Calculated electron affinity and ionisation energy of sheets that contain sulfur

Listed are 6 sheets that contain sulfur with their electron affinity and ionisation energy, as calculated with revPBE in GPAW. Structural relaxation preceded the calculations and was done with PBE+D3(BJ).

| crystal | form | electron affinity (eV) | ionisation energy (eV) |
|---|---|---|---|
| MoS2 | 2 layers | 4.12 | 5.35 |
| PtSeS | 4 layers | 4.36 | 4.39 |
| ZrHf3S8 | 2 layers | 5.16 | 6.28 |
| Hf2TiSnS8 | single layer | 5.64 | 6.24 |
| ZrSeS | 4 layers | 5.73 | 5.86 |
| ZrSnS4 | 3 layers | 6.36 | 6.47 |

ZrSnS4 has the largest electron affinity in the table, at 6.36 eV, and MoS2 the smallest, at 4.12 eV. In most cases the ionisation energy is higher where the electron affinity is larger. ZrSeS departs from this: its electron affinity is larger than that of ZrHf3S8 (5.73 eV against 5.16 eV), yet its ionisation energy is lower (5.86 eV against 6.28 eV). The mean electron affinity is 5.75 eV for the 3 crystals that contain zirconium and 4.71 eV for the remainder.